Calculations with r2SCAN in GPAW 26.7.0 were carried out for 9 crystals that contain germanium, and the resulting minimum direct gap, mean nearest-neighbour distance and density are tabulated below.

| crystal | minimum direct gap (eV) | mean nearest-neighbour distance (Å) | density (g/cm³) |
|---|---|---|---|
| Si2GeCO8 (C2) | 5.40 | 1.54 | 3.18 |
| Ge2SiN4 (Pm) | 3.41 | 1.79 | 4.64 |
| TiGeO4 (I-4m2) | 3.06 | 1.90 | 4.63 |
| Li2MgGeSe4 (I-42m) | 2.16 | 2.44 | 3.67 |
| SiGe2 (C2/c) | 0.88 | 2.40 | 4.38 |
| SiGe (R-3m) | 0.82 | 2.40 | 3.90 |
| Ge2BiSbS5 (Cm) | 0.60 | 2.47 | 4.72 |
| Fe2Ge3 (P-4c2) | 0.32 | 2.31 | 8.16 |
| Ge3Sn2Se4S (Cm) | 0.16 | 2.59 | 5.38 |

Among the crystals listed, the minimum direct gap is largest for Si2GeCO8 at 5.40 eV and smallest for Ge3Sn2Se4S at 0.16 eV. The minimum direct gap mostly decreases as the mean nearest-neighbour distance increases. This does not hold for Li2MgGeSe4 and Fe2Ge3. The mean nearest-neighbour distance of Li2MgGeSe4 is larger, 2.44 Å against 2.31 Å, while its minimum direct gap is larger, 2.16 eV against 0.32 eV.